Calculations with PBEsol in Quantum ESPRESSO yield the effective electron mass and minimum direct gap for 15 crystals of space group Cmm2. These values make up the table. The formula alone fixes the mean atomic mass listed in the table.

| crystal | electron mass (mₑ) | minimum direct gap (eV) | mean atomic mass (u) |
|---|---|---|---|
| Hf2SiGeO8 | 0.59 | 2.76 | 48.8 |
| HfSi2GeO8 | 0.43 | 2.64 | 36.3 |
| ZrSi2GeO8 | 0.50 | 2.44 | 29.0 |
| Si2GeSnO8 | 0.31 | 2.43 | 31.3 |
| Ba3ZrTi2O9 | 0.62 | 2.41 | 49.5 |
| Ba2CaTi3O9 | 0.61 | 2.21 | 40.2 |
| Sr2Ca2As2O | 0.26 | 1.24 | 60.2 |
| MgCd3Se2S2 | 0.12 | 1.15 | 72.9 |
| Mg3CdI2N2 | 0.27 | 1.07 | 58.4 |
| Ca2MgHgI2N2 | 0.41 | 0.83 | 73.4 |
| ZnCd3Se2S2 | 0.09 | 0.79 | 78.1 |
| Sc3Al3Ga2P8 | 0.35 | 0.77 | 37.7 |
| Ca2MgCdI2N2 | 0.28 | 0.65 | 62.3 |
| Zn3CdTe2S2 | 0.10 | 0.65 | 78.5 |
| Ca2MgZnI2N2 | 0.29 | 0.65 | 56.5 |

Crystals with a larger minimum direct gap tend to have a lower mean atomic mass. One exception is Sr2Ca2As2O. Its minimum direct gap of 1.24 eV exceeds the 0.77 eV of Sc3Al3Ga2P8, but its mean atomic mass (60.2 u) is higher than that of Sc3Al3Ga2P8 (37.7 u). The 7 crystals that contain oxygen have a mean minimum direct gap of 2.30 eV. The others average 0.82 eV.